This table holds calculated electron affinity, surface energy and minimum direct gap for 11 films with (001) faces. The method is PBEsol, and the program is GPAW.

| crystal | crystal structure | film | electron affinity (eV) | surface energy (J/m²) | minimum direct gap (eV) |
|---|---|---|---|---|---|
| CdSnO3(001) | C2/m | 21.1 Å | 6.1 | 0.99 | 0.91 |
| ZnSb2O6(001) | P4_2/mnm | 4.7 Å | 6.1 | 2.17 | 1.38 |
| BiSeCl(001) | Pnma | 11.2 Å | 4.3 | 0.10 | 1.72 |
| K3SbS4(001) | I-43m | 19.2 Å | 3.7 | 0.25 | 2.07 |
| SrCuO2(001) | Cmcm | 7.8 Å | 3.4 | 0.86 | 0.60 |
| ZrSO(001) | P2_13 | 5.7 Å | 3.2 | 1.29 | 2.41 |
| HfSO(001) | P2_13 | 8.4 Å | 3.0 | 1.64 | 2.39 |
| SrMgO2(001) | Pnma | 10.8 Å | 2.7 | 1.19 | 2.93 |
| MgF2(001) | rutile | 7.6 Å | 1.8 | 1.06 | 6.03 |
| SrF2(001) | Pnma | 3.7 Å | 1.6 | 0.39 | 7.07 |
| CsCl(001) | rock salt | 6.9 Å | 1.1 | 0.09 | 4.75 |

If we group by whether the crystals contain oxygen, the 6 that do average 4.1 eV in electron affinity, and the others 2.5 eV. Crystals with a larger electron affinity mostly have a smaller minimum direct gap. Compare ZnSb2O6(001) and SrCuO2(001). The electron affinity of ZnSb2O6(001) is larger, 6.1 eV against 3.4 eV, but its minimum direct gap is larger: 1.38 eV against 0.60 eV.